For 11 crystals that contain nitrogen we have calculated the band gap and effective hole mass with PW91, using VASP 6.6.1, and the results are collected in the following table. The column for the mean atomic mass requires no calculation, as it is given by the formula of each crystal.

| crystal | structure | band gap (eV) | hole mass (mₑ) | mean atomic mass (u) |
|---|---|---|---|---|
| ScAlN2 | P-4m2 | 2.2 | 1.931 | 25 |
| Li2CN2 | I4/mmm | 3.8 | 1.142 | 11 |
| MgGeN2 | R-3m | 2.2 | 0.706 | 31 |
| Zn4Si2GeSnN8 | P1 | 1.7 | 0.626 | 39 |
| GaAlN2 | P-4m2 | 2.7 | 0.524 | 31 |
| Zn2SiSnN4 | Pc | 1.2 | 0.519 | 42 |
| YScAl2N4 | C2 | 1.1 | 0.432 | 30 |
| AlIn2N3 | Cmc2_1 | 0.9 | 0.340 | 50 |
| GaN | zinc blende | 1.6 | 0.336 | 42 |
| ScAlN2 | P4/mmm | 0.7 | 0.289 | 25 |
| AlGa2P2N | Imm2 | 0.4 | 0.205 | 40 |

In most cases, a crystal with a larger effective hole mass also has a larger band gap, though this should be read as a tendency rather than a strict rule. The tendency does not hold for YScAl2N4 and GaN. With a larger effective hole mass (0.432 mₑ against 0.336 mₑ), YScAl2N4 still has a smaller band gap (1.1 eV against 1.6 eV). Calculations with PW91 usually underestimate band gaps compared with measurement.